Calculated mean nearest-neighbour distance and formation energy for crystals of space group R3m that contain carbon

For this part of the report we calculated the mean nearest-neighbour distance and formation energy of 9 crystals of space group R3m that contain carbon using r2SCAN+rVV10 in the unnamed plane-wave code, and the results are collected in the table. The mean atomic mass column is simply worked out from each formula.

| crystal | mean nearest-neighbour distance (Å) | formation energy (eV/atom) | mean atomic mass (u) |
|---|---|---|---|
| NbSi6C7 | 1.9024 | -0.2231 | 24.7 |
| SiPbTeC | 2.1313 | 0.5768 | 93.7 |
| Nb4WCN4 | 2.1697 | -0.8472 | 62.4 |
| HfSi6C7 | 1.9052 | -0.2649 | 30.8 |
| Zr3Si4Ge4C3 | 2.1905 | 0.1638 | 50.9 |
| Nb4CrCN4 | 2.1531 | -1.0335 | 49.2 |
| Si3Sn2Pb2C3 | 2.2637 | 0.3382 | 77.2 |
| Si5GeC4 | 1.9323 | -0.0498 | 26.1 |
| GePb5C4 | 2.3334 | 1.2428 | 115.7 |

Of all the crystals in the table, GePb5C4 has the largest mean nearest-neighbour distance (2.3334 Å) and NbSi6C7 the smallest (1.9024 Å). Most of the time, the crystals whose mean atomic mass is higher are also the ones whose mean nearest-neighbour distance is larger. One case that goes against this is SiPbTeC compared with Zr3Si4Ge4C3. With a mean atomic mass of 93.7 u against 50.9 u, SiPbTeC has the higher mean atomic mass, but its mean nearest-neighbour distance of 2.1313 Å is smaller than the 2.1905 Å of Zr3Si4Ge4C3.